For 9 silicon-doped crystals, change in volume per atom, distance to the site's neighbours and maximum atomic spin moment were calculated with PBEsol in VASP and are tabulated below.

| crystal | crystal structure | defect | change in volume (%) | mean distance to neighbours (Å) | max. spin moment of an atom (μB) |
|---|---|---|---|---|---|
| La2AlFeO6 | R-3 | Si-doped, cell of 40 atoms | -1.95 | 1.8052 | 3.83 |
| FeSb | Cmcm | Si-doped, cell of 32 atoms | -1.50 | 2.4513 | 1.51 |
| Mn6Ni16Ge7 | Fm-3m | Si-doped, cell of 29 atoms | -0.96 | 2.2471 | 3.52 |
| Al3CoCuIr | P4mm | Si-doped, cell of 24 atoms | -0.60 | 2.5104 | 0.35 |
| Sr3P4 | Fdd2 | Si-doped, cell of 28 atoms | 0.95 | 2.2717 | 0.10 |
| K4ZnP2 | R-3m | Si-doped, cell of 28 atoms | 1.64 | 2.2899 | 0.17 |
| NaNO3 | R-3c | Si-doped, cell of 30 atoms | 3.20 | 1.5746 | 0.20 |
| KBe2BO3F2 | R32 | Si-doped, cell of 36 atoms | 3.23 | 1.6378 | 0.26 |
| AlN | zinc blende | Si-doped, cell of 32 atoms | 5.45 | 2.2649 | 0.20 |

Where the maximum atomic spin moment is larger, the change in volume per atom is usually smaller. One case against the tendency is Si-doped KBe2BO3F2 versus Si-doped Sr3P4: maximum atomic spin moment 0.26 μB against 0.10 μB, but change in volume per atom 3.23 % against 0.95 %, so the change in volume per atom of Si-doped KBe2BO3F2 is larger. The change in volume per atom spans from -1.95 % for Si-doped La2AlFeO6 to 5.45 % for Si-doped AlN.